The table below lists the mean nearest-neighbour distance, bulk modulus, transverse speed of sound and Poisson's ratio of 9 crystals of three elements. All values were calculated with Stillinger-Weber in LAMMPS.

```
crystal            mean nearest-neighbour distance (Å)  bulk modulus (GPa)  transverse speed of sound (km/s)  Poisson's ratio
Cd5HgSe6 (P31m)                                 2.6208               53.22                               2.2            0.270
HgCdSe2 (P6_3mc)                                2.6234               52.58                               1.9            0.297
Zn2CdTe3 (Cmc2_1)                               2.6717               48.63                               1.9            0.318
Zn6Te5Se (P3m1)                                 2.5899               58.87                               2.0            0.325
ZnHg3Se4 (P-43m)                                2.5379               55.50                               1.7            0.331
ZnHg2Se3 (I-4m2)                                2.5519               55.90                               1.7            0.335
Hg2SeS (Pmc2_1)                                 2.5617               59.33                               1.6            0.340
Zn2Hg3Te5 (Imm2)                                2.6985               47.14                               1.5            0.340
ZnHg2S3 (Imm2)                                  2.4102               70.20                               1.8            0.365
```

In this table, a higher Poisson's ratio mostly goes along with a lower transverse speed of sound. One exception is Zn6Te5Se compared with HgCdSe2: its Poisson's ratio is higher, 0.325 against 0.297, but its transverse speed of sound of 2.0 km/s is higher than the 1.9 km/s of HgCdSe2.

Taken together, the 3 crystals in the table that contain cadmium have a mean transverse speed of sound of 2.0 km/s. For the other crystals, the mean is 1.7 km/s. The two ends of the transverse speed of sound column are Cd5HgSe6, whose value of 2.2 km/s is the highest, and Zn2Hg3Te5, whose value of 1.5 km/s is the lowest.